# Computed electron affinity, ionisation energy and minimum direct gap for a set of films with (10-10) faces

For 6 films with (10-10) faces, the electron affinity, ionisation energy and minimum direct gap were calculated with PBE+D4, using CP2K. The results are given in the table below. The crystal structures had been relaxed with PBEsol before these calculations were run.

| crystal | crystal structure | film | electron affinity (eV) | ionisation energy (eV) | minimum direct gap (eV) |
|---|---|---|---|---|---|
| ZnTe(10-10) | wurtzite | 3.7 Å | 3.04 | 5.3 | 2.3 |
| BP(10-10) | wurtzite | 13.8 Å | 4.49 | 5.0 | 1.5 |
| GaN(10-10) | wurtzite | 11.0 Å | 4.01 | 5.6 | 1.6 |
| ZnS(10-10) | P6_3mc | 7.6 Å | 4.05 | 5.1 | 1.0 |
| ZnO(10-10) | wurtzite | 8.4 Å | 4.76 | 5.8 | 1.1 |
| SiC(10-10) | P6_3mc | 8.0 Å, H-capped | 2.05 | 5.0 | 3.0 |

Of the crystals in the table, SiC(10-10) has the largest minimum direct gap, at 3.0 eV, and ZnS(10-10) has the smallest, at 1.0 eV. In most cases, a larger electron affinity goes together with a smaller minimum direct gap. One exception: BP(10-10) has a larger electron affinity than ZnS(10-10) (4.49 eV against 4.05 eV), while the minimum direct gap of BP(10-10) is larger (1.5 eV against 1.0 eV).